Calculated volume per atom, density of states near the Fermi level and Fermi velocity for crystals that contain nitrogen

This brief covers 11 crystals that contain nitrogen. The volume per atom, density of states near the Fermi level and Fermi velocity in the table come from my optB86b-vdW calculations in VASP 6.6.1.

\begin{tabular}{lrrrr}
\hline
crystal & structure & volume per atom (Å³) & DOS within 0.2 eV of the Fermi level (states/eV per atom) & mean Fermi velocity (×10⁵ m/s) \\
\hline
TaCrN2 & P4/mmm & 9.865 & 0.44 & 6.2 \\
WN & NiAs type & 10.106 & 0.41 & 7.9 \\
TiNbN2 & P4/mmm & 10.121 & 0.47 & 7.7 \\
WMoN2 & Pmm2 & 10.162 & 0.53 & 5.2 \\
NbMoN2 & P-3m1 & 10.454 & 0.41 & 5.9 \\
CuSiN2 & P-6m2 & 10.835 & 0.27 & 5.6 \\
ZrN & WC type & 12.283 & 0.76 & 3.1 \\
NbN & wurtzite & 13.296 & 0.29 & 3.0 \\
HgSiN2 & P-6m2 & 14.775 & 0.46 & 4.0 \\
ZrHf2N & Cmmm & 17.413 & 0.46 & 3.9 \\
Zr2TeN & P4/mmm & 19.232 & 0.75 & 5.8 \\
\hline
\end{tabular}

The volume per atom is largest for Zr2TeN and smallest for TaCrN2, at 19.232 Å³ and 9.865 Å³ respectively. Where the volume per atom is larger, the Fermi velocity is usually lower. Compare Zr2TeN with ZrN: Zr2TeN has the larger volume per atom (19.232 Å³ versus 12.283 Å³), but a Fermi velocity (5.8 ×10⁵ m/s) that is higher than that of ZrN (3.1 ×10⁵ m/s). TiNbN2 and WMoN2 share almost the same volume per atom, at 10.121 Å³ and 10.162 Å³, but their Fermi velocity differs, 7.7 ×10⁵ m/s for TiNbN2 and 5.2 ×10⁵ m/s for WMoN2. The crystals that contain zirconium, 3 in number, average 16.309 Å³ in volume per atom, while the rest average 11.202 Å³.